Table: elastic constant C13 and density for crystals that contain niobium

The table below lists the elastic constant C13 and density of 7 crystals that contain niobium, all calculated with PET-OMat-S in UPET.

```
crystal    structure  C13 (GPa)  density (g/cm³)
Ta2NbN3     P6_3/mmc     199.58             12.5
Nb3W          P4/mmm     162.56             10.9
Ta3Nb4N7      I4/mmm     151.59             10.9
Nb4W3           R-3m     151.24             12.3
TaNb3         P4/mmm     147.58             10.4
HfTi2NbO8       P422     137.26              6.5
NbGe2B           R3m      55.04              6.6
```

There is a rough trend that the density is higher where the elastic constant C13 is higher. The trend breaks for Nb3W and Nb4W3. Nb3W has an elastic constant C13 of 162.56 GPa and Nb4W3 one of 151.24 GPa, yet the density is 10.9 g/cm³ for Nb3W and 12.3 g/cm³ for Nb4W3, so lower for Nb3W. Crystals that contain tantalum (3 of them) have a mean density of 11.3 g/cm³, compared with 9.1 g/cm³ for the others.